# On the densities of states near the Fermi level of crystals of three elements

Here we turn to 11 crystals of three elements. Their densities of states near the Fermi level, as listed in the table, come from calculations with PW91 performed in FLEUR. The structures used here are those obtained from a preceding relaxation with PBEsol. Unlike the other columns, the mean atomic mass requires no calculation, since it is fixed by the formula.

\begin{tabular}{lrrr}
\hline
crystal & structure & mean atomic mass (u) & DOS within 0.2 eV of the Fermi level (states/eV per atom) \\
\hline
TaAgO3 & cubic perovskite & 67.4 & 1.32 \\
TiTaCo6 & P4/mmm & 72.8 & 1.05 \\
In2Ni3S2 & R-3m & 67.1 & 0.46 \\
Hf3Mo2N5 & R-3m & 79.7 & 0.44 \\
Ca2Si3Pb3 & P-4m2 & 98.3 & 0.37 \\
CuPtGe2 & Pnnm & 101.0 & 0.34 \\
Ti2AlC & P6\_3/mmc & 33.7 & 0.34 \\
NaPt3B & P6/mmm & 123.8 & 0.30 \\
WMoSi4 & C2/m & 65.4 & 0.08 \\
GaBiN2 & R-3m & 76.7 & 0.08 \\
YSc2N3 & P-3m1 & 36.8 & 0.02 \\
\hline
\end{tabular}

Within this set, TaAgO3 shows the highest density of states near the Fermi level and YSc2N3 the lowest. The density of states near the Fermi level gives little indication of the mean atomic mass here. Taken together, the 3 crystals that contain nitrogen reach a mean density of states near the Fermi level of 0.18 states/eV per atom. For the remaining crystals the mean is 0.53 states/eV per atom.